# Table of density of states near the Fermi level, substitution energy and distance to the site's neighbours for titanium-doped crystals

Below you find the density of states near the Fermi level, substitution energy and distance to the site's neighbours for 9 titanium-doped crystals. The numbers are calculated values. We used PBEsol in VASP 6.6.1.

```
crystal   crystal structure                                                               defect  DOS within 0.4 eV of the Fermi level (states/eV per atom)  substitution energy (eV)  mean distance to neighbours (Å)
CuRh2Se4             spinel                                           Ti-doped, cell of 28 atoms                                                        0.4                    -2.412                           2.5433
WMoN2                  P3m1                                           Ti-doped, cell of 36 atoms                                                        0.7                    -1.972                           1.9938
VC                rock salt                                           Ti-doped, cell of 32 atoms                                                        0.5                    -0.777                           2.0879
YSc2N3                P-3m1                                           Ti-doped, cell of 36 atoms                                                        0.1                    -0.260                           2.1793
LiMoC2                 R-3m                                           Ti-doped, cell of 28 atoms                                                        0.4                    -0.208                           2.1036
Zr2V3Fe                R-3m                                           Ti-doped, cell of 24 atoms                                                        1.0                     0.009                           2.9644
ZrV2               I4_1/amd  Ti-doped, −1.2% biaxial strain in the (001) plane, cell of 24 atoms                                                        1.7                     0.122                           2.9823
Sc                      hcp                                           Ti-doped, cell of 36 atoms                                                        1.7                     0.323                           3.1549
LiSc2Pt             Heusler                                           Ti-doped, cell of 32 atoms                                                        0.7                     0.754                           2.7518
```

- Ti-doped Sc has the largest distance to the site's neighbours in the table, at 3.1549 Å. Ti-doped WMoN2 has the smallest distance to the site's neighbours, at 1.9938 Å.
- Crystals with a higher substitution energy tend to have a larger distance to the site's neighbours as well.
- Ti-doped VC and Ti-doped CuRh2Se4 break the pattern. Ti-doped VC has the higher substitution energy, at -0.777 eV against -2.412 eV. Its distance to the site's neighbours, 2.0879 Å, is smaller than the 2.5433 Å of Ti-doped CuRh2Se4.
- Also look at Ti-doped LiSc2Pt and Ti-doped ZrV2. With 0.754 eV, Ti-doped LiSc2Pt has a higher substitution energy than Ti-doped ZrV2, which has 0.122 eV. The distance to the site's neighbours does not follow. It is 2.7518 Å for Ti-doped LiSc2Pt and 2.9823 Å for Ti-doped ZrV2. So the distance to the site's neighbours of Ti-doped LiSc2Pt is smaller.

All defects here are neutral, and their energies refer to atoms exchanged with the pure elements.